We calculated the change in volume per atom, density of states near the Fermi level and distance to the site's neighbours of 6 zirconium-doped crystals that contain ruthenium. The calculations used r2SCAN and were run in VASP.

\begin{tabular}{lrrrrr}
\hline
crystal & crystal structure & defect & change in volume (\%) & DOS within 0.4 eV of the Fermi level (states/eV per atom) & mean distance to neighbours (Å) \\
\hline
RuO2 & P4\_2/mnm & Zr-doped, cell of 24 atoms & 3.1 & 0.6 & 2.076 \\
TiRu & CsCl type & Zr-doped, cell of 32 atoms & 1.3 & 0.2 & 2.714 \\
TiTaRu2 & P4/mmm & Zr-doped, cell of 32 atoms & 1.2 & 1.0 & 2.728 \\
Ti2TaNbRu4 & R-3m & Zr-doped, cell of 32 atoms & 0.6 & 0.9 & 2.740 \\
ScRu & CsCl type & Zr-doped, cell of 32 atoms & 0.3 & 0.8 & 2.758 \\
YRu2Si2 & I4/mmm & Zr-doped, cell of 25 atoms & -1.4 & 0.5 & 3.191 \\
\hline
\end{tabular}

Zr-doped RuO2 has the largest change in volume per atom in the table, 3.1 %. Zr-doped YRu2Si2 has the smallest, −1.4 %. Each step up in distance to the site's neighbours is a step down in change in volume per atom. The two orders are fully reversed.